Calculated mean nearest-neighbour distance and Debye temperature for crystals of the ReO3 type

Below are 10 crystals of the ReO3 type with their mean nearest-neighbour distance and Debye temperature. All values were calculated in UPET at the PET-MAD-S 1.6 level.

```
crystal  mean nearest-neighbour distance (Å)  elastic Debye temperature (K)
TcO3                                    1.87                            736
OsO3                                    1.87                            581
AlF3                                    1.80                            739
WO3                                     1.90                            568
ReO3                                    1.87                            591
WS3                                     2.33                            304
ScF3                                    2.02                            531
MoO3                                    1.90                            693
WSe3                                    2.44                            212
InF3                                    2.07                            388
```

Of all entries, WSe3 shows the largest mean nearest-neighbour distance (2.44 Å) and AlF3 the smallest (1.80 Å). On the whole, crystals with a larger mean nearest-neighbour distance have a lower Debye temperature, though not without exception.

Against the trend, MoO3 has a Debye temperature of 693 K, higher than the 581 K of OsO3, even though its mean nearest-neighbour distance of 1.90 Å is larger than the 1.87 Å of OsO3. The mean nearest-neighbour distance goes up steadily as one element is swapped for the next down its group (WO3 1.90 Å, WS3 2.33 Å, WSe3 2.44 Å).